Calculated band gaps of crystals that contain gallium

Calculated values (HSE06@PBE, GPAW 26.7.0) of the band gaps are tabulated for 7 crystals that contain gallium. Geometries: relaxed earlier with rev-vdW-DF2. Mean atomic masses are taken from the formulas, not from the calculations.

```
crystal     structure  mean atomic mass (u)  band gap (eV)
GaI              C2/m                 98.31          1.298
GaInSe2          P3m1                 85.62          0.966
GaAgBr2Cl2       C2/m                 68.05          2.336
Ga2PBr          P-6m2                 62.58          1.448
Ga2B2AsN3        Pmm2                 34.75          2.129
Ga2B2AsN3       P-6m2                 34.75          1.008
GaB5As3N3       P-6m2                 32.55          0.705
```

The largest band gap in the table is found for GaAgBr2Cl2 (2.336 eV), the smallest for GaB5As3N3 (0.705 eV). The mean atomic mass does not follow the band gap in any clear way here.

Calculations of this kind do not show whether all of these crystals can be made. Some of them exist only on paper.